The table below lists the calculated density of states at the Fermi level and Fermi velocity of 7 crystals that contain carbon, obtained with PBE in FLEUR. All geometries come from an earlier relaxation with PBEsol. Only the mean atomic mass was obtained without calculation, simply from the formula.

```
crystal,structure,DOS at the Fermi level (states/eV per atom),mean Fermi velocity (×10⁵ m/s),mean atomic mass (u)
ZrWC2,P4/mmm,0.36,7.49,75
TaC,zinc blende,0.35,7.02,96
Tl2CS,R-3m,0.55,6.09,113
LuNbC2,R-3m,0.17,5.16,73
VWC2,P-6m2,0.53,4.73,65
SiC,rock salt,0.15,4.59,20
ZrVC2,P4/mmm,0.48,4.02,42
```

- Of all entries, ZrWC2 shows the highest Fermi velocity (7.49 ×10⁵ m/s), while ZrVC2 shows the lowest (4.02 ×10⁵ m/s).
- Next, set mean atomic mass against Fermi velocity. On the whole, the crystals with a higher mean atomic mass are those with a higher Fermi velocity.
- Compare Tl2CS with ZrWC2. With 113 u against 75 u, Tl2CS has the higher mean atomic mass, and still its Fermi velocity is lower: 6.09 ×10⁵ m/s against 7.49 ×10⁵ m/s.